The table below lists band gap on the k-point mesh and maximum atomic spin moment for 11 crystals that contain silver, calculated with PBE+U in VASP. Gaps under 0.1 eV are given as zero. These results say nothing about whether every one of these crystals can actually be made, and some are known only from calculations.

| crystal | gap on the k-point mesh (eV) | max. spin moment of an atom (μB) |
|---|---|---|
| BaCrAgF6 (P-31c) | 3.11 | 2.92 |
| CoAgSbF6 (P4_2nm) | 2.79 | 2.79 |
| VAgF6 (P4_2nm) | 1.33 | 0.00 |
| KFeAgO2 (Cccm) | 0.16 | 4.04 |
| CaV4Ag3O12 (Im-3) | 0.00 | 0.75 |
| EuInAg5 (Pnma) | 0.00 | 6.74 |
| Gd2AgSiP (Cmc2_1) | 0.00 | 6.91 |
| V6AgO15F (Amm2) | 0.00 | 0.38 |
| Gd2Ag3Ru (P6_3/mmc) | 0.00 | 7.00 |
| YCr3AgO8 (P3m1) | 0.00 | 2.51 |
| Co2Ag2O3 (P2_1/c) | 0.00 | 2.62 |

In this table I see no clear relation between band gap on the k-point mesh and maximum atomic spin moment. Of all entries, Gd2Ag3Ru shows the largest maximum atomic spin moment (7.00 μB) and VAgF6 the smallest (0.00 μB).